**Computed mean nearest-neighbour distance, band gap and electron affinity across films with (11-20) faces**

The table below lists the mean nearest-neighbour distance, band gap and electron affinity of 8 films with (11-20) faces. I calculate all values with PBEsol in VASP 6.6.1.

```
crystal,crystal structure,film,mean nearest-neighbour distance (Å),band gap (eV),electron affinity (eV)
MgTe(11-20),wurtzite,20.5 Å,2.7635,2.513,3.38
Cd2TeSe(11-20),P3m1,4.5 Å,2.6140,2.197,3.52
Zn4TeS3(11-20),P3m1,5.9 Å,2.3086,2.175,3.53
MgZn2Te3(11-20),P3m1,6.5 Å,2.6176,1.685,3.68
Al4SbAs2P(11-20),R3m,4.1 Å,2.3979,1.800,3.80
Hg5Se4S(11-20),R3m,4.3 Å,2.5468,1.146,4.22
ZnHgTeSe(11-20),P3m1,8.6 Å,2.5037,1.102,4.33
Ga2In2SbAs3(11-20),R3m,6.4 Å,2.5382,0.225,4.66
```

The band gap ranges from 0.225 eV for Ga2In2SbAs3(11-20) up to 2.513 eV for MgTe(11-20). As a rule, though not a strict one, a crystal with a larger electron affinity has a smaller band gap. Compare Al4SbAs2P(11-20) with MgZn2Te3(11-20). The electron affinity is 3.80 eV for Al4SbAs2P(11-20) and 3.68 eV for MgZn2Te3(11-20). The band gap is 1.800 eV and 1.685 eV. So Al4SbAs2P(11-20) has the larger electron affinity and yet the larger band gap. The crystals that contain tellurium (5 of them) have a mean band gap of 1.934 eV, the others one of 1.057 eV.